We computed net spin moment per atom outside the frozen 4f shells and volume per atom with PBE in VASP 6.6.1 for 12 crystals of three elements, and the table gives the results.

| crystal | structure | net moment per atom, without frozen 4f (μB) | volume per atom (Å³) |
|---|---|---|---|
| TmFe12C6 | R-3m | 0.0 | 9.40 |
| TmCo4C | P6/mmm | 0.5 | 11.86 |
| Er3Mn11C4 | Cmmm | 0.0 | 12.16 |
| Sm2Fe4Co13 | R3m | 1.5 | 13.04 |
| HoNi5As3 | Cmcm | 0.0 | 14.58 |
| Dy3V13C2 | P6/mmm | 0.0 | 15.34 |
| NdYCr6 | R3m | 0.1 | 16.18 |
| Tb3Co2Ge3 | Cmcm | 0.0 | 19.29 |
| Dy2FeGe3 | P6_3/mmc | 0.3 | 19.70 |
| Er2TlNi2 | P4/mbm | 0.0 | 19.72 |
| Tm6CoRh | Pmc2_1 | 0.0 | 24.99 |
| Pr3NiGe2 | Pnma | 0.1 | 25.19 |

Sorting the table by net spin moment per atom outside the frozen 4f shells does not bring the volume per atom into any clear order. If we split the table, the 4 crystals that contain carbon average 12.19 Å³ in volume per atom, the remaining ones 19.09 Å³. The volume per atom runs from 9.40 Å³ for TmFe12C6 up to 25.19 Å³ for Pr3NiGe2.